### Volume per atom and band gap for a set of crystals that contain germanium

The volume per atom and band gap were calculated for 20 crystals that contain germanium. The method is rVV10. The program is the unnamed code.

```json
[
  {"crystal": "GeSn3C2 (P3m1)", "volume per atom (Å³)": 20.8, "band gap (eV)": 0.0},
  {"crystal": "Ge2C3 (R3m)", "volume per atom (Å³)": 11.6, "band gap (eV)": 0.0},
  {"crystal": "VGe2SbSe5 (P3m1)", "volume per atom (Å³)": 24.1, "band gap (eV)": 0.0},
  {"crystal": "ZnGeSn2O4 (Pm)", "volume per atom (Å³)": 17.5, "band gap (eV)": 0.7},
  {"crystal": "HfNb2Ge3O9 (P4mm)", "volume per atom (Å³)": 13.8, "band gap (eV)": 0.0},
  {"crystal": "SiGe2C (P-6m2)", "volume per atom (Å³)": 22.6, "band gap (eV)": 0.0},
  {"crystal": "MgWGe2O5 (P3m1)", "volume per atom (Å³)": 14.5, "band gap (eV)": 0.0},
  {"crystal": "Si3Ge2SnC2 (P3m1)", "volume per atom (Å³)": 16.7, "band gap (eV)": 0.0},
  {"crystal": "Sc2GeTe4 (R3m)", "volume per atom (Å³)": 30.2, "band gap (eV)": 0.0},
  {"crystal": "Si2GeSnC2 (P3m1)", "volume per atom (Å³)": 16.0, "band gap (eV)": 0.0},
  {"crystal": "ZrSi4Ge2C3 (P3m1)", "volume per atom (Å³)": 15.2, "band gap (eV)": 0.0},
  {"crystal": "CdGePb2O4 (I4mm)", "volume per atom (Å³)": 18.5, "band gap (eV)": 0.8},
  {"crystal": "GeSbTe3 (R-3)", "volume per atom (Å³)": 33.7, "band gap (eV)": 0.0},
  {"crystal": "GeSb2S4 (I-4m2)", "volume per atom (Å³)": 24.2, "band gap (eV)": 0.0},
  {"crystal": "CdGeS2 (P4/mmm)", "volume per atom (Å³)": 21.0, "band gap (eV)": 0.0},
  {"crystal": "GeS (Cmcm)", "volume per atom (Å³)": 21.5, "band gap (eV)": 0.7},
  {"crystal": "GeP (C2/m)", "volume per atom (Å³)": 22.0, "band gap (eV)": 0.4},
  {"crystal": "Au2Ge2Te5 (P3m1)", "volume per atom (Å³)": 27.1, "band gap (eV)": 0.0},
  {"crystal": "GeO2 (I-42d)", "volume per atom (Å³)": 16.0, "band gap (eV)": 3.3},
  {"crystal": "Si2GeC3 (P3m1)", "volume per atom (Å³)": 12.2, "band gap (eV)": 0.0}
]
```

There is no clear link between the volume per atom and the band gap here. The volume per atom ranges from 11.6 Å³ for Ge2C3 to 33.7 Å³ for GeSbTe3. The 3 crystals that contain tellurium have a mean volume per atom of 30.3 Å³. The others have a mean of 18.1 Å³.